A table of minimum direct gap and mean nearest-neighbour distance for crystals of space group Cc

This table collects calculated minimum direct gap and mean nearest-neighbour distance for 16 crystals of space group Cc, obtained with PBEsol in VASP. The mean atomic mass in the table is not a calculated result but follows directly from the formula.

| crystal | mean atomic mass (u) | minimum direct gap (eV) | mean nearest-neighbour distance (Å) |
|---|---|---|---|
| TiSiN2O | 24 | 2.5 | 1.71 |
| Ag2SiTe3 | 104 | 0.2 | 2.59 |
| HfSi3Ge2N8 | 37 | 3.0 | 1.77 |
| GaAgTeSe | 96 | 0.2 | 2.53 |
| NbCuSO2 | 44 | 0.5 | 2.00 |
| LiAgCO3 | 29 | 2.4 | 1.55 |
| BaSeO | 77 | 1.5 | 2.14 |
| Ga3AsP2 | 58 | 1.3 | 2.37 |
| SnSiO4 | 35 | 3.2 | 1.68 |
| YSbSe3 | 90 | 0.6 | 2.69 |
| ScBiO3 | 60 | 2.7 | 2.11 |
| Cu2GeS3 | 49 | 0.2 | 2.24 |
| Al3As2P | 44 | 1.6 | 2.40 |
| HfSiN2O | 50 | 3.8 | 1.73 |
| AlInAsP | 62 | 1.2 | 2.44 |
| ZrSiN2O | 33 | 3.4 | 1.73 |

The minimum direct gap increases at every step in the series TiSiN2O 2.5 eV, ZrSiN2O 3.4 eV, HfSiN2O 3.8 eV, where one element is replaced by the next one down its group. As a tendency, the mean nearest-neighbour distance decreases as the minimum direct gap increases, so crystals with a larger minimum direct gap mostly show a smaller mean nearest-neighbour distance. An exception is Al3As2P, whose minimum direct gap of 1.6 eV is larger than that of NbCuSO2 (0.5 eV), while its mean nearest-neighbour distance, 2.40 Å, is larger than that of NbCuSO2, 2.00 Å. Taking the 4 crystals that contain nitrogen separately, their mean minimum direct gap is 3.2 eV, compared with 1.3 eV for the remaining crystals.